# Elastic constant C13, elastic constant C12, Young's modulus and elastic constant C11 across crystals that contain germanium

These are calculated values, not measured ones: elastic constant C13, elastic constant C12, Young's modulus and elastic constant C11 for 19 crystals that contain germanium, computed with MACE-MPA-0 using MACE.

<table>
<tr><th>crystal</th><th>C13 (GPa)</th><th>C12 (GPa)</th><th>Young's modulus (GPa)</th><th>C11 (GPa)</th></tr>
<tr><td>SrGeS3 (R32)</td><td>39</td><td>61</td><td>21.37</td><td>65</td></tr>
<tr><td>CaCu2GeSe4 (I-4)</td><td>43</td><td>42</td><td>28.31</td><td>62</td></tr>
<tr><td>Ge7Sn2C3 (P3m1)</td><td>43</td><td>38</td><td>43.22</td><td>78</td></tr>
<tr><td>Ge2PbC (R3m)</td><td>32</td><td>44</td><td>61.57</td><td>91</td></tr>
<tr><td>VGaGeC (P3m1)</td><td>56</td><td>79</td><td>62.07</td><td>124</td></tr>
<tr><td>Si3Ge4Pb (P-4m2)</td><td>44</td><td>30</td><td>65.73</td><td>100</td></tr>
<tr><td>GeSnSeS (P4/mmm)</td><td>18</td><td>65</td><td>67.36</td><td>90</td></tr>
<tr><td>SrGaGeH (P3m1)</td><td>25</td><td>25</td><td>78.63</td><td>104</td></tr>
<tr><td>Pd4SiGe3 (I4mm)</td><td>81</td><td>58</td><td>90.94</td><td>173</td></tr>
<tr><td>MgGePN (P3m1)</td><td>58</td><td>73</td><td>111.84</td><td>171</td></tr>
<tr><td>Co4PtRu2Si2Ge2 (P3m1)</td><td>135</td><td>190</td><td>130.49</td><td>286</td></tr>
<tr><td>Ni4Si3Ge (R3)</td><td>137</td><td>132</td><td>149.83</td><td>265</td></tr>
<tr><td>NbIr6Ge6 (P6/mmm)</td><td>160</td><td>187</td><td>150.34</td><td>343</td></tr>
<tr><td>LuCo2SiGe (I4mm)</td><td>113</td><td>88</td><td>174.54</td><td>213</td></tr>
<tr><td>ZrNbGe2O8 (I-4m2)</td><td>130</td><td>66</td><td>199.51</td><td>327</td></tr>
<tr><td>Si7GeSnC7 (P3m1)</td><td>97</td><td>92</td><td>218.86</td><td>306</td></tr>
<tr><td>TiCo6SiGe5 (P6mm)</td><td>115</td><td>128</td><td>236.02</td><td>304</td></tr>
<tr><td>Ru8Si7Ge (R3)</td><td>82</td><td>113</td><td>277.69</td><td>354</td></tr>
<tr><td>VWSi2Ge2 (P4mm)</td><td>80</td><td>117</td><td>297.56</td><td>309</td></tr>
</table>

The Young's modulus ranges from 21.37 GPa for SrGeS3 up to 297.56 GPa for VWSi2Ge2. There is a tendency for the Young's modulus to be higher where the elastic constant C11 is higher. The trend breaks for NbIr6Ge6 and TiCo6SiGe5. Although NbIr6Ge6 has the higher elastic constant C11 of the two (343 GPa and 304 GPa), its Young's modulus is lower, at 150.34 GPa against 236.02 GPa. A further exception is VGaGeC compared with GeSnSeS. Its elastic constant C11 is higher (124 GPa vs. 90 GPa), while its Young's modulus is lower (62.07 GPa vs. 67.36 GPa). For the 9 crystals that contain silicon, the mean Young's modulus comes to 182.41 GPa, compared with 82.42 GPa for all other entries.